## Computed c-axis product of resistivity and mean free path, Young's modulus, transverse speed of sound and longitudinal speed of sound for crystals of space group P4/mmm

This entry collects 12 crystals of space group P4/mmm. For each one I list the c-axis product of resistivity and mean free path, Young's modulus, transverse speed of sound and longitudinal speed of sound, calculated in the unnamed code at the PBEsol level.

```
crystal	c-axis product of resistivity and mean free path (×10⁻¹⁶ Ω m²)	Young's modulus (GPa)	transverse speed of sound (km/s)	longitudinal speed of sound (km/s)
TaCo2Cu	39.17	306.40	3.1	5.66
Ti2AlW	16.21	203.54	3.1	5.67
La2CuAg	14.95	48.15	1.5	3.28
ZrTaSi2	13.75	156.28	2.8	5.38
TiAg3	12.20	96.04	1.9	4.26
ZrTaC2	9.27	504.69	4.5	7.36
TiVC2	8.04	524.04	6.3	10.32
TaMo2	7.96	284.19	2.9	5.58
ZnPt	7.87	195.20	2.2	4.42
TaNbP2	6.22	219.49	3.1	5.87
TiTa2Ru3	6.10	243.11	2.6	5.38
TiAlMo2	5.46	200.24	3.3	6.14
```

I find no clear relation between the c-axis product of resistivity and mean free path and the longitudinal speed of sound in this table. The c-axis product of resistivity and mean free path runs from 5.46 ×10⁻¹⁶ Ω m² for TiAlMo2 up to 39.17 ×10⁻¹⁶ Ω m² for TaCo2Cu. For TiVC2 and TaMo2 the c-axis product of resistivity and mean free path is almost the same (8.04 ×10⁻¹⁶ Ω m², 7.96 ×10⁻¹⁶ Ω m²). The longitudinal speed of sound is not: 10.32 km/s for TiVC2, 5.58 km/s for TaMo2.